# Crystals that contain aluminium: bulk modulus, minimum direct gap and elastic constant C13

This table contains calculated values of the bulk modulus, minimum direct gap and elastic constant C13 for 8 crystals that contain aluminium. The calculations were made with SCAN in VASP.

| crystal | bulk modulus (GPa) | minimum direct gap (eV) | C13 (GPa) |
|---|---|---|---|
| YAlO3 (R32) | 190.0 | 4.9 | 128 |
| Al2BAsP2 (I-4m2) | 100.2 | 1.1 | 67 |
| Al2InAsP2 (I-4m2) | 79.4 | 2.1 | 60 |
| AlAs (wurtzite) | 77.0 | 2.2 | 35 |
| Al3SbAs2 (P3m1) | 67.6 | 1.1 | 34 |
| Al2SbAs (P-4m2) | 64.6 | 1.0 | 47 |
| Al4Sb3As (I-42m) | 60.5 | 1.3 | 44 |
| AlSb (wurtzite) | 56.2 | 1.3 | 26 |

The highest elastic constant C13 in the table is found for YAlO3 (128 GPa), the lowest for AlSb (26 GPa). A tendency is seen for the bulk modulus to be higher in crystals whose elastic constant C13 is higher. An exception is Al2SbAs: its elastic constant C13 is higher than that of AlAs (47 GPa against 35 GPa), yet its bulk modulus is lower (64.6 GPa against 77.0 GPa). The mean elastic constant C13 is 38 GPa for the 4 crystals that contain antimony and 72 GPa for all others in the table.